Calculated volume per atom and effective hole mass for 9 crystals of space group Pm that contain sulfur. Method PBE+D3(BJ), program unnamed. Mean atomic mass is not a calculated result. It follows from the formula.

| crystal | volume per atom (Å³) | mean atomic mass (u) | hole mass (mₑ) |
|---|---|---|---|
| Al8Se5S3 | 23.467 | 44 | 0.49 |
| WMo3Se2S6 | 17.956 | 68 | 0.75 |
| W2Mo2SeS7 | 17.691 | 72 | 0.72 |
| Sn4Se3S5 | 23.737 | 73 | 0.59 |
| In8Se5S3 | 28.405 | 88 | 0.18 |
| In4Se3S | 28.541 | 91 | 0.15 |
| In4TeSe2S | 30.085 | 97 | 0.19 |
| Bi4SeS5 | 25.957 | 108 | 0.29 |
| InBi2SbTe4S2 | 29.431 | 123 | 0.21 |

Crystals with a larger effective hole mass mostly have a smaller volume per atom. Counterexample: effective hole mass of In4TeSe2S is larger than that of In4Se3S (0.19 mₑ, 0.15 mₑ), yet the volume per atom of In4TeSe2S is larger (30.085 Å³, 28.541 Å³). The largest volume per atom belongs to In4TeSe2S (30.085 Å³) and the smallest to W2Mo2SeS7 (17.691 Å³).